## Crystals that contain ruthenium and their calculated formation energy and mean nearest-neighbour distance

The following table contains formation energy and mean nearest-neighbour distance for 10 crystals that contain ruthenium. The values were calculated with VASP at the PBE level. The mean atomic mass is not a result of the calculations but follows directly from the formula.

```
crystal,mean atomic mass (u),formation energy (eV/atom),mean nearest-neighbour distance (Å)
NbRu11 (R32),100,-0.03,2.65
Cu3Ru (Pmmm),73,0.21,2.51
ZrHfRuN3 (P2_1/m),69,-1.06,2.18
NiPtRu2Si8 (R3m),57,-0.34,2.41
AlCoRuSn (P4mm),76,-0.25,2.62
Sc2AlRuO6 (R3),31,-2.64,1.97
Al2NiPtRu (I4mm),82,-0.32,2.50
BaRu2As2 (I4/mmm),98,-0.69,2.65
AgPtRu3 (R3m),121,0.22,2.66
NiPd2RuSi8 (Cm),50,-0.29,2.41
```

Among the crystals listed, AgPtRu3 has the highest formation energy, at 0.22 eV/atom, and Sc2AlRuO6 the lowest, at -2.64 eV/atom. Where the formation energy is higher, the mean nearest-neighbour distance is, as a rule, larger too. An exception is formed by NiPd2RuSi8 and BaRu2As2: the formation energy of NiPd2RuSi8 (-0.29 eV/atom) is higher than that of BaRu2As2 (-0.69 eV/atom), yet its mean nearest-neighbour distance (2.41 Å) is smaller than that of BaRu2As2 (2.65 Å). A mean formation energy of -1.07 eV/atom is found for the 3 crystals that contain aluminium, compared with -0.28 eV/atom for the remainder.